This data set contains 19 crystals with the rock-salt structure. For each, UPET with PET-OMAD-S provides the calculated lattice parameter a, maximum zone-centre phonon frequency without LO shift, Poisson's ratio and density.

| crystal | a (Å) | max. phonon at Γ, no LO shift (cm⁻¹) | Poisson's ratio | density (g/cm³) |
|---|---|---|---|---|
| NiH | 3.6701 | 792.9 | 0.309 | 8.0 |
| TiC | 4.2932 | 519.1 | 0.261 | 5.0 |
| HfN | 4.4970 | 518.3 | 0.248 | 14.1 |
| NbC | 4.4520 | 516.9 | 0.284 | 7.9 |
| ZrB | 4.8651 | 451.3 | 0.251 | 5.9 |
| CaO | 4.7663 | 269.0 | 0.218 | 3.4 |
| ZrS | 5.1645 | 263.6 | 0.348 | 5.9 |
| CdO | 4.6976 | 263.3 | 0.342 | 8.2 |
| AlP | 5.0271 | 245.3 | 0.320 | 3.0 |
| CaS | 5.6331 | 229.2 | 0.232 | 2.7 |
| LaSe | 6.0201 | 161.5 | 0.397 | 6.6 |
| LiI | 5.8985 | 154.8 | 0.220 | 4.3 |
| LaP | 5.9950 | 146.2 | 0.364 | 5.2 |
| NaBr | 5.9339 | 135.3 | 0.252 | 3.3 |
| KCl | 6.2422 | 134.8 | 0.268 | 2.0 |
| CsCl | 6.8890 | 96.1 | 0.304 | 3.4 |
| SnAs | 5.7106 | 95.1 | 0.314 | 6.9 |
| HgTe | 5.9993 | 89.0 | 0.348 | 10.1 |
| RbI | 7.2947 | 69.0 | 0.304 | 3.6 |

The maximum zone-centre phonon frequency without LO shift and the lattice parameter a tend to move in opposite directions: a higher maximum zone-centre phonon frequency without LO shift usually comes with a smaller lattice parameter a. The tendency does not hold for LaSe and SnAs. Although LaSe has a higher maximum zone-centre phonon frequency without LO shift (161.5 cm⁻¹, against 95.1 cm⁻¹ for SnAs), its lattice parameter a of 6.0201 Å is larger than the 5.7106 Å of SnAs. At 792.9 cm⁻¹, the maximum zone-centre phonon frequency without LO shift of NiH is the highest in the table. RbI sits at the other end with 69.0 cm⁻¹.